## Comparing crystals of space group I4mm by transverse speed of sound and elastic constant C11

Using VASP and PBEsol, we calculated the transverse speed of sound and elastic constant C11 for 10 crystals of space group I4mm, and the table shows the results.

<table>
<tr><th>crystal</th><th>transverse speed of sound (km/s)</th><th>C11 (GPa)</th></tr>
<tr><td>LaAlPbO4</td><td>2.77</td><td>251.25</td></tr>
<tr><td>BaCa3Sb2O</td><td>2.43</td><td>91.87</td></tr>
<tr><td>ScIrSi3</td><td>2.51</td><td>178.02</td></tr>
<tr><td>CoNiCu</td><td>3.15</td><td>365.40</td></tr>
<tr><td>CoNiPt</td><td>2.83</td><td>450.56</td></tr>
<tr><td>HfTaWC3</td><td>3.77</td><td>581.66</td></tr>
<tr><td>BaSr2CaSb2O</td><td>2.22</td><td>83.27</td></tr>
<tr><td>Nb2V2Si4As3P</td><td>4.23</td><td>367.07</td></tr>
<tr><td>TiAlRu</td><td>3.44</td><td>280.06</td></tr>
<tr><td>VWGe</td><td>2.73</td><td>322.72</td></tr>
</table>

No crystal in the table exceeds the elastic constant C11 of HfTaWC3, at 581.66 GPa, and none falls below that of BaSr2CaSb2O, at 83.27 GPa. The elastic constant C11 generally follows the transverse speed of sound. Crystals with a higher transverse speed of sound mostly show a higher elastic constant C11, even if not all of them do. Compare TiAlRu with CoNiPt. TiAlRu has a higher transverse speed of sound, 3.44 km/s against 2.83 km/s, and still its elastic constant C11, at 280.06 GPa, is lower than that of CoNiPt, at 450.56 GPa.